## Computed mean nearest-neighbour distance, effective hole mass and effective electron mass of crystals of space group P-4m2

We calculated the mean nearest-neighbour distance, effective hole mass and effective electron mass of 12 crystals of space group P-4m2 with PBE, using VASP, and collected the results in the table below.

```
crystal      mean nearest-neighbour distance (Å)  hole mass (mₑ)  electron mass (mₑ)
Zr2HfSnO8                                 2.0633           1.510               0.458
HfGe2SnO8                                 1.9470           1.276               0.188
LuMgAlC2                                  2.2375           0.750               0.278
Rb2Cd2I3Cl3                               3.0044           0.631               0.168
Al4AsP3                                   2.4005           0.336               0.316
Hf3TiS8                                   2.5034           0.301               0.200
Zn5CdO6                                   2.0249           0.229               0.078
Al3Sb2As                                  2.6067           0.172               0.114
Cd4Te3S                                   2.7676           0.145               0.057
GaIn5P6                                   2.5376           0.112               0.045
Cs2Sn2I3Cl3                               3.1768           0.094               0.236
Cs2Ge2I3Cl3                               3.0338           0.091               0.181
```

Of all the crystals listed, Cs2Sn2I3Cl3 has the largest mean nearest-neighbour distance at 3.1768 Å, while HfGe2SnO8 has the smallest at 1.9470 Å. Crystals with a larger effective hole mass tend to have a smaller mean nearest-neighbour distance, though not in every case. For Rb2Cd2I3Cl3 against Zn5CdO6 it works the other way: the larger effective hole mass belongs to Rb2Cd2I3Cl3 (0.631 mₑ against 0.229 mₑ), but the mean nearest-neighbour distance of Rb2Cd2I3Cl3 is larger (3.0044 Å against 2.0249 Å).

Whether all of these crystals can be made is not something these calculations show, and a few exist only on paper.